## Crystals that contain tellurium: density and band gap

For 12 crystals that contain tellurium, the density and band gap listed here come from calculations with r2SCAN, carried out in the unnamed plane-wave code. The mean atomic mass listed in the table is not a result of the calculations. It follows directly from the chemical formula.

| crystal | structure | density (g/cm³) | mean atomic mass (u) | band gap (eV) |
|---|---|---|---|---|
| Mg2TeS | P3m1 | 3.1 | 52.1 | 2.15 |
| AgTeCN | R3m | 3.7 | 65.4 | 2.01 |
| CaAl2Te4 | P-42m | 3.9 | 86.3 | 1.61 |
| FeTeO4F | C2/c | 4.5 | 38.1 | 1.29 |
| MgCdHgTe3 | Imm2 | 5.7 | 120.0 | 1.02 |
| Zn2TeSe | P3m1 | 5.5 | 84.3 | 1.01 |
| Pb2TeSe | Pmmm | 8.0 | 155.2 | 0.64 |
| CuAgHgSiTe4 | I-4 | 6.4 | 113.8 | 0.19 |
| HgPbTe2 | P-4m2 | 6.6 | 165.7 | 0.15 |
| AsTe2 | CdI2 type | 6.5 | 110.0 | 0.00 |
| InAuTe2 | I-42d | 7.1 | 141.7 | 0.00 |
| Sb3Te2 | R-3m | 6.4 | 124.1 | 0.00 |

As a rule, crystals with a higher density here also have a higher mean atomic mass, though the pattern is not without exceptions. FeTeO4F and AgTeCN go against the tendency: FeTeO4F has the higher density of the two (4.5 g/cm³ against 3.7 g/cm³), while its mean atomic mass is lower (38.1 u against 65.4 u). The lower density of AgTeCN despite its heavier atoms follows from how much space they fill. Each atom takes up 29.49 Å³ on average, whereas in FeTeO4F it is 14.01 Å³, and this difference decides the comparison. These calculations say nothing about whether each crystal can be made in practice, and a few of them have so far existed only on paper.